### Table of effective electron mass and density for crystals that contain oxygen

Below are 17 crystals that contain oxygen. Their effective electron mass and density were computed at the PBEsol level with VASP.

```
crystal      structure  electron mass (mₑ)  density (g/cm³)
WSnO5               C2                 1.2              7.6
CdSnO3             R3c                 0.1              7.4
Mg3Cd2O5        I4/mmm                 0.2              5.6
Zr4HfO10        I4/mmm                 0.8              7.2
Li8Te3O          Pm-3m                 0.4              3.5
Lu3TaO7         C222_1                 1.3              9.7
ScZnGaO4          Imma                 0.3              5.2
LuYV2O8          I-4m2                 1.1              5.3
BaHfTi2O7         Imma                 1.0              6.5
Mg3Zn4CdO8        P3m1                 0.2              4.8
TiGe2O6             C2                 1.3              3.5
Sr3Hf2SnO9        Cmmm                 0.4              7.2
HfSnO4         P-42_1m                 0.4              8.1
AlGa3Cu4O8        C2/m                 0.5              6.0
LuScAl2O6       P2_1/c                 0.4              5.6
SrZnO2            R-3m                 0.5              4.1
Cd2H2BrClO2       P3m1                 0.3              5.0
```

Take ScZnGaO4 (density 5.2 g/cm³) and LuYV2O8 (density 5.3 g/cm³). These values are close. The effective electron masses, 0.3 mₑ and 1.1 mₑ, are not. Does the effective electron mass follow the density? For these crystals, no clear pattern emerges. Consider only the 4 crystals that contain tin. Their mean density comes to 7.6 g/cm³. The remaining crystals give a mean of 5.5 g/cm³.